The following 13 films with (11-20) faces are shown with mean nearest-neighbour distance and surface energy. The calculations used EAM and were run in LAMMPS.

| crystal | crystal structure | film | mean nearest-neighbour distance (Å) | surface energy (J/m²) |
|---|---|---|---|---|
| NiCu(11-20) | R-3m | 5.0 Å | 2.49 | 2.8 |
| PdPt(11-20) | R-3m | 8.2 Å | 2.65 | 2.2 |
| FeCo(11-20) | R-3m | 5.1 Å | 2.45 | 2.0 |
| CoCu2(11-20) | CdI2 type | 5.0 Å | 2.47 | 1.9 |
| AgW2(11-20) | CdI2 type | 11.6 Å | 2.74 | 1.7 |
| Cu3Au(11-20) | R-3m | 8.1 Å | 2.52 | 1.6 |
| AuPd(11-20) | R-3m | 9.8 Å | 2.71 | 1.4 |
| CoAg(11-20) | R-3m | 6.8 Å | 2.57 | 1.3 |
| Al2Cu(11-20) | CdI2 type | 4.3 Å | 2.52 | 1.3 |
| TiAl(11-20) | WC type | 5.8 Å | 2.74 | 1.3 |
| Al3Ag(11-20) | P-6m2 | 4.3 Å | 2.73 | 1.1 |
| Ag3Au(11-20) | R-3m | 5.8 Å | 2.76 | 1.1 |
| Ag(11-20) | P6_3/mmc | 8.6 Å | 2.81 | 1.1 |

A higher surface energy goes with a smaller mean nearest-neighbour distance in most cases here. An exception is AgW2(11-20). It has a higher surface energy than CoAg(11-20) (1.7 J/m² and 1.3 J/m²), yet a larger mean nearest-neighbour distance (2.74 Å and 2.57 Å). Ag(11-20) has the largest mean nearest-neighbour distance in the table, 2.81 Å. FeCo(11-20) has the smallest mean nearest-neighbour distance, 2.45 Å.